Crystals of two elements: densities of states near the Fermi level

For 9 crystals of two elements, the densities of states near the Fermi level below were calculated with LDA (VWN)+SOC in FLEUR MaX-R8.1. The structures had been relaxed beforehand with a different method, PBEsol. The formula alone fixes the mean atomic mass, so it is not a result of the calculations.

| crystal | DOS within 0.2 eV of the Fermi level (states/eV per atom) | mean atomic mass (u) |
|---|---|---|
| LiBi (P4/mmm) | 0.331 | 108 |
| MgPd3 (Cu3Au type) | 0.943 | 86 |
| MgZr3 (Cu3Au type) | 1.033 | 74 |
| HfB2 (P6/mmm) | 0.099 | 67 |
| Au2Sn (I4/mmm) | 0.284 | 171 |
| IrSn (NiAs type) | 0.450 | 155 |
| TaN (WC type) | 0.027 | 97 |
| Al3Ru2 (I4/mmm) | 0.278 | 57 |
| NbB2 (P6/mmm) | 0.343 | 38 |

Of these, MgZr3 has the highest density of states near the Fermi level (1.033 states/eV per atom) and TaN the lowest density of states near the Fermi level (0.027 states/eV per atom). Across this table, density of states near the Fermi level and mean atomic mass vary without a clear connection.